In this experiment the birefringence, band gap and static permittivity of 12 crystals of space group I4_1/amd that contain oxygen were computed with PBEsol, and VASP was used for all runs. The table collects the results.

```
crystal  birefringence, extraordinary less ordinary index  band gap (eV)  static relative permittivity
LiScO2                                             −0.019           3.87                            24
CsReO4                                             −0.005           4.16                             7
SiO2                                                0.019           6.03                             9
HfGeO4                                              0.126           4.19                            14
YTaO4                                               0.136           4.36                            12
ScPO4                                               0.140           4.68                            11
VInO4                                               0.143           2.53                            21
ScAsO4                                              0.179           3.63                            13
ScSbO4                                              0.239           2.04                            22
HfSnO4                                              0.243           2.43                            27
NbBiO4                                              0.247           2.71                            88
ScNO4                                               0.295           3.34                            17
```

Of all crystals in the table, ScNO4 has the highest birefringence, at 0.295, and LiScO2 the lowest, at -0.019. In most pairs of crystals, the one with the larger band gap has the lower birefringence.

The tendency does not hold for ScPO4 compared with LiScO2. With 4.68 eV its band gap is larger than the 3.87 eV of LiScO2, while its birefringence of 0.140 is higher than -0.019. A further exception is ScNO4: its band gap of 3.34 eV is larger than that of ScSbO4 (2.04 eV), yet its birefringence of 0.295 is higher than that of ScSbO4, which is 0.239. Replacing one element by the next in its group, as in ScNO4 0.295, ScPO4 0.140, ScAsO4 0.179, ScSbO4 0.239, changes the birefringence without a consistent direction.